# Crystals of space group P4/mmm and their calculated Young's modulus, density and transverse speed of sound

Listed in this table are 9 crystals of space group P4/mmm, together with their Young's modulus, density and transverse speed of sound. All values were calculated with r2SCAN using VASP.

```
crystal    Young's modulus (GPa)  density (g/cm³)  transverse speed of sound (km/s)
NiIr                         366            16.73                             2.907
Mg4GeSn                       98             3.38                             3.499
K4SeS                         24             2.07                             2.106
Al4Ni3Ag                     182             6.36                             3.303
CaCdO2                       177             5.68                             3.501
NiPt2Sn                      209            15.50                             2.245
Zr2CN                        446             6.89                             5.195
Sr6SiGeO2                     99             4.25                             3.139
ZrAlC2                       274             5.05                             4.627
```

The Young's modulus generally increases with the density. Where the density is higher, the Young's modulus is for the most part higher too. The tendency does not hold for Al4Ni3Ag and ZrAlC2. With a density of 6.36 g/cm³, Al4Ni3Ag lies above ZrAlC2 at 5.05 g/cm³, yet the Young's modulus of Al4Ni3Ag is lower, with 182 GPa against 274 GPa. The mean density is 12.86 g/cm³ for the 3 crystals that contain nickel, as against 4.55 g/cm³ for the rest of the table. At the upper end of the range in density stands NiIr, with 16.73 g/cm³. At the lower end stands K4SeS, with 2.07 g/cm³.